Calculations with revPBE in GPAW supplied the density of states near the Fermi level and work function shown below for 16 films with (001) faces. The crystal structures had previously been relaxed with PBE.

```
crystal          crystal structure                     film  DOS within 0.2 eV of the Fermi level (states/eV per atom)  work function (eV)
TiGe2(001)                    Fddd                    6.6 Å                                                       1.04                 3.9
FeCo2Ni2Pd(001)                  –  12 Å, Pd at the surface                                                       1.03                 4.8
CoMoSi(001)                   Pnma                   10.4 Å                                                       0.93                 4.3
TiSi2(001)                    Fddd                    6.4 Å                                                       0.91                 3.7
Fe2Ni(001)                  I4/mmm                   22.2 Å                                                       0.85                 4.5
WGe2(001)                   I4/mmm                   12.4 Å                                                       0.72                 4.4
MnB(001)                      Pnma                    8.2 Å                                                       0.63                 4.7
HfSi(001)                     Pnma                   10.5 Å                                                       0.61                 3.9
In(001)                        bcc                    5.7 Å                                                       0.60                 3.9
IrSi(001)                     Pnma                    9.5 Å                                                       0.53                 4.7
Nb4AlTe8(001)                F-43m                   11.2 Å                                                       0.48                 4.7
MnS(001)                 rock salt                   20.4 Å                                                       0.45                 3.9
TiN(001)                 rock salt                   10.6 Å                                                       0.43                 2.7
AgAuPd(001)                      –  12 Å, Ag at the surface                                                       0.40                 4.1
GaW4S8(001)                  F-43m                    4.9 Å                                                       0.38                 4.3
Au(001)                        fcc                   14.6 Å                                                       0.24                 4.6
```

Across the table, the density of states near the Fermi level does not follow the work function in any evident way. The work function ranges from 2.7 eV for TiN(001) to 4.8 eV for FeCo2Ni2Pd(001).